## Calculated band gaps of crystals of space group Cm that contain sulfur

For 9 crystals of space group Cm that contain sulfur, the table shows band gaps. These are results of GLLB-SC calculations run in GPAW 26.7.0. Before these calculations, each structure was relaxed using r2SCAN. The column of mean atomic mass needs no calculation, only the formula.

```
crystal,mean atomic mass (u),band gap (eV)
Ge2Sb2Te3S2,92.86,0.6
Pb6Te3Se2S,151.33,1.3
Zn2BeHg3S6,77.83,1.4
Cd5PbSe4S2,95.77,1.6
Cd5HgSeS5,83.49,1.7
Cd6SeS5,76.14,2.1
ZnCd5SeS5,72.23,2.2
Cd5SnSeS5,76.67,2.2
ZnCd5S6,68.32,2.4
```

- Crystals with a larger band gap mostly have a lower mean atomic mass.
- Pb6Te3Se2S goes against this. Its band gap is larger than that of Ge2Sb2Te3S2 (1.3 eV against 0.6 eV), yet its mean atomic mass is higher (151.33 u against 92.86 u).
- Among the crystals, the 6 that contain cadmium average 2.0 eV in band gap. The others average 1.1 eV.

These calculations say nothing about whether each crystal can be made. Some have only ever existed on paper.